## Calculated shear modulus, elastic constant C44, elastic constant C12 and longitudinal speed of sound for crystals that contain indium

We ran MACE-MPA-0 calculations in MACE on 11 crystals that contain indium, and the table shows the resulting shear modulus, elastic constant C44, elastic constant C12 and longitudinal speed of sound.

| crystal | structure | shear modulus (GPa) | C44 (GPa) | C12 (GPa) | longitudinal speed of sound (km/s) |
|---|---|---|---|---|---|
| Sc2GaInO6 | P-3m1 | 41.9 | 64.3 | 182.9 | 6.457 |
| ZnIn2SnO6 | R3 | 53.5 | 44.9 | 126.1 | 5.587 |
| Sc3InN4 | Pm-3m | 141.6 | 151.0 | 104.4 | 8.400 |
| Sc2Ga5InN8 | P-42m | 59.7 | 76.9 | 101.9 | 6.219 |
| GaIn2Cu3O6 | P-3m1 | 39.6 | 23.1 | 80.6 | 5.388 |
| RbHf2InO6 | P4/mmm | 68.5 | 45.4 | 74.4 | 5.548 |
| ScInN2 | P4/nmm | 102.3 | 116.0 | 65.2 | 6.892 |
| In3B2As3P2 | R3m | 23.1 | 15.1 | 47.8 | 4.507 |
| ScGaInSb3 | I4mm | 22.1 | 15.4 | 44.1 | 3.521 |
| GaIn3Sb2As2 | P3m1 | 19.9 | 17.9 | 35.6 | 3.665 |
| In5As4P | I-4m2 | 22.1 | 31.9 | 28.4 | 4.060 |

Of all the crystals in the table, Sc3InN4 has the highest elastic constant C44 at 151.0 GPa, while In3B2As3P2 has the lowest at 15.1 GPa. Sorting the table by elastic constant C44 shows the longitudinal speed of sound mostly rising with it, so crystals with a higher elastic constant C44 usually have a higher longitudinal speed of sound. The tendency does not hold for GaIn3Sb2As2 and In3B2As3P2. Although the elastic constant C44 of GaIn3Sb2As2 is higher (17.9 GPa against 15.1 GPa), its longitudinal speed of sound is lower than that of In3B2As3P2 (3.665 km/s against 4.507 km/s). The 3 crystals that contain nitrogen have a mean elastic constant C44 of 114.6 GPa, while the others average 32.2 GPa.